Calculated bulk modulus, transverse speed of sound and estimated Vickers hardness of crystals that contain aluminium

The table lists the bulk modulus, transverse speed of sound and estimated Vickers hardness of 19 crystals that contain aluminium, calculated with PET-MAD-S 1.6 in UPET 0.3.1.

| crystal | structure | bulk modulus (GPa) | transverse speed of sound (km/s) | estimated Vickers hardness (GPa) |
|---|---|---|---|---|
| Al4B2P5N | P1 | 109.9 | 5.311 | 11.4 |
| Al3GaPN3 | Cm | 159.2 | 4.920 | 13.4 |
| AlP | zinc blende | 79.7 | 4.514 | 7.2 |
| Al4AsP3 | P-4m2 | 76.2 | 4.106 | 6.9 |
| Al5As2P3 | C2 | 74.0 | 3.897 | 6.7 |
| Al3B5As8 | Cm | 88.6 | 3.622 | 8.7 |
| Al2Ga2B3As7 | I-4m2 | 87.0 | 3.617 | 9.4 |
| Al4As3P | P-43m | 70.2 | 3.510 | 6.3 |
| Al5As4P | Imm2 | 69.9 | 3.463 | 6.2 |
| Al2GaSbP2 | P3m1 | 68.5 | 3.228 | 5.8 |
| Al6Sb2As3P | P31m | 63.4 | 3.114 | 5.5 |
| Al8Sb4As3P | I-4m2 | 59.1 | 2.950 | 5.1 |
| Al2GaSb2P | Cm | 58.8 | 2.843 | 5.2 |
| Al5In2Sb4AsP2 | Cm | 56.9 | 2.651 | 4.6 |
| AlInSbP | Cm | 57.3 | 2.532 | 4.3 |
| AlInSbP | P3m1 | 57.0 | 2.511 | 4.2 |
| Al4Ga4Sb7As | R3m | 52.2 | 2.442 | 4.3 |
| AlGa4Sb5 | Imm2 | 49.1 | 2.301 | 4.2 |
| AlGa2In3Sb6 | Cm | 45.2 | 2.111 | 3.6 |

Al3GaPN3 has the highest bulk modulus of all entries, 159.2 GPa, while AlGa2In3Sb6 has the lowest bulk modulus, 45.2 GPa. A higher bulk modulus is mostly accompanied by a higher estimated Vickers hardness in this table. Although the bulk modulus of AlInSbP (P3m1) (57.0 GPa) is higher than that of Al4Ga4Sb7As (52.2 GPa), the estimated Vickers hardness of AlInSbP (P3m1) (4.2 GPa) is lower than that of Al4Ga4Sb7As (4.3 GPa). Grouping the table by whether the crystals contain antimony gives a mean bulk modulus of 56.8 GPa for those 10 crystals and 90.5 GPa for the others.